Results for films with (11-20) faces: ionisation energy, minimum direct gap and electron affinity

The ionisation energy, minimum direct gap and electron affinity of 10 films with (11-20) faces were computed in the unnamed plane-wave code at the r2SCAN+D3(BJ) level and are listed here. The crystal structures were relaxed beforehand with r2SCAN.

| crystal | crystal structure | film | ionisation energy (eV) | minimum direct gap (eV) | electron affinity (eV) |
|---|---|---|---|---|---|
| CdSnO3(11-20) | R-3 | 11.0 Å | 7.046 | 1.61 | 5.43 |
| LuGaO3(11-20) | R3c | 10.8 Å | 6.857 | 3.38 | 3.49 |
| Zn2Cd3Se2S3(11-20) | R3m | 6.1 Å | 6.035 | 2.21 | 3.82 |
| ZnCdSeS(11-20) | R3m | 10.0 Å | 5.988 | 1.98 | 4.01 |
| Zn5Te4Se(11-20) | R3m | 4.2 Å | 5.693 | 2.88 | 2.81 |
| ZnCdTe2(11-20) | P3m1 | 8.8 Å | 5.643 | 2.25 | 3.39 |
| In5P3N2(11-20) | R3m | 7.8 Å | 5.381 | 0.92 | 4.50 |
| In3AsP2(11-20) | P3m1 | 6.4 Å | 5.325 | 1.15 | 4.46 |
| Ga3InSb2As2(11-20) | P3m1 | 10.7 Å | 4.895 | 0.89 | 4.01 |
| ScGa3C3(11-20) | P-6m2 | 8.6 Å | 4.008 | 0.63 | 3.45 |

CdSnO3(11-20) has the highest ionisation energy, 7.046 eV, while ScGa3C3(11-20) has the lowest, 4.008 eV. Where the minimum direct gap is larger, the ionisation energy is usually higher too. Compare Zn5Te4Se(11-20) with CdSnO3(11-20): the minimum direct gap is 2.88 eV against 1.61 eV, while the ionisation energy is 5.693 eV against 7.046 eV, so Zn5Te4Se(11-20) has the lower ionisation energy despite the larger minimum direct gap. ZnCdTe2(11-20) is a further exception. Its minimum direct gap is larger than that of ZnCdSeS(11-20) (2.25 eV against 1.98 eV), yet its ionisation energy is lower than that of ZnCdSeS(11-20) (5.643 eV against 5.988 eV). Split by whether they contain cadmium, the crystals differ in mean ionisation energy: 6.178 eV for those 4, 5.360 eV for the others.